We worked through 11 crystals of space group Pm-3m in VASP 6.6.1, computing the entropy at 298 K, linear thermal expansion coefficient at 300 K and mean nearest-neighbour distance of each with PBEsol, and the results went into the table below.

```
crystal   entropy at 298 K (J/(K·mol of atoms))  linear thermal expansion at 300 K (×10⁻⁶/K)  mean nearest-neighbour distance (Å)
Hf3TiC4                                    18.0                                          5.8                                 2.27
Sc3PbC                                     27.5                                          8.6                                 2.44
Lu3InN                                     36.1                                          8.9                                 2.50
NiPt3Si8                                   26.3                                          9.2                                 2.40
Sc3PbB                                     29.2                                          9.3                                 2.51
La4SeS3                                    34.8                                         10.1                                 2.93
LaSc3As4                                   33.3                                         11.6                                 2.82
ZrIn3N4                                    25.3                                         11.9                                 2.33
CsRb3F4                                    42.5                                         35.7                                 2.86
Cs3RbF4                                    45.6                                         36.9                                 2.94
CsRb3I4                                    60.6                                         41.0                                 3.70
```

On the whole, mean nearest-neighbour distance and linear thermal expansion coefficient at 300 K moved together here. Where the mean nearest-neighbour distance was larger, the linear thermal expansion coefficient at 300 K was mostly larger. Take Lu3InN and ZrIn3N4. Lu3InN had a larger mean nearest-neighbour distance (2.50 Å vs. 2.33 Å) but a smaller linear thermal expansion coefficient at 300 K (8.9 ×10⁻⁶/K vs. 11.9 ×10⁻⁶/K), which went against the trend. La4SeS3 had a mean nearest-neighbour distance of 2.93 Å and Cs3RbF4 one of 2.94 Å, nearly equal, yet the linear thermal expansion coefficient at 300 K of La4SeS3 was 10.1 ×10⁻⁶/K and that of Cs3RbF4 was 36.9 ×10⁻⁶/K.